Below, the table shows the density and effective electron mass of 16 crystals of four elements, as we calculate them with PBE+D3(BJ) in VASP.

| crystal | density (g/cm³) | electron mass (mₑ) |
|---|---|---|
| YTaBr4Cl4 (P2) | 3.97 | 2.00 |
| Nb2SbAsO8 (Pm) | 4.67 | 1.72 |
| Sc2AlB3N6 (P-6) | 2.70 | 1.23 |
| HfTiAs2Br2 (Pm) | 6.29 | 1.12 |
| ZrHfP2Cl2 (Pm) | 4.89 | 1.00 |
| Zr2BrN2Cl (R3m) | 5.05 | 0.85 |
| CdBiClO2 (P2_1/m) | 6.76 | 0.67 |
| YInSe2S (R3m) | 5.12 | 0.61 |
| CaMgPBr (R3m) | 3.07 | 0.50 |
| AlB5PN5 (Amm2) | 2.43 | 0.47 |
| Hf2Sn2SeS7 (P3m1) | 5.53 | 0.45 |
| K4SrSe2F2 (P4/mmm) | 2.26 | 0.44 |
| Bi2S2BrCl (Pmn2_1) | 6.35 | 0.42 |
| GeSnSeS3 (P3m1) | 4.70 | 0.38 |
| BiSb3S4Br4 (Pm) | 5.38 | 0.38 |
| AlGa2B3P6 (Amm2) | 2.69 | 0.22 |

At 6.76 g/cm³, the density of CdBiClO2 is the highest density in the table. The lowest density belongs to K4SrSe2F2, with 2.26 g/cm³. For this set of crystals, knowing the density tells us little about the effective electron mass. Sc2AlB3N6 and AlGa2B3P6 have nearly the same density (2.70 g/cm³ and 2.69 g/cm³), but their effective electron masses differ clearly (1.23 mₑ and 0.22 mₑ).